# Calculated minimum optical phonon frequency and basal-plane Drude plasma energy for elemental crystals

The table lists the minimum optical phonon frequency and basal-plane Drude plasma energy of 9 elemental crystals, calculated with PBE in Quantum ESPRESSO.

```
crystal	min. optical phonon at Γ (cm⁻¹)	basal-plane Drude plasma energy (eV)
Co (hcp)	151.06	6.239
Hf (hcp)	80.88	4.093
Mg (hcp)	123.97	7.605
Sc (hcp)	133.43	3.084
Zr (hcp)	76.18	3.808
Ti (P6/mmm)	136.33	2.911
Ru (hcp)	188.08	8.315
Si (I4_1/amd)	131.17	10.456
Sn (hcp)	13.75	9.678
```

At 10.456 eV, the basal-plane Drude plasma energy of Si is the highest in the set. The basal-plane Drude plasma energy of Ti, 2.911 eV, is the lowest. The minimum optical phonon frequency and the basal-plane Drude plasma energy show no clear relation in this table.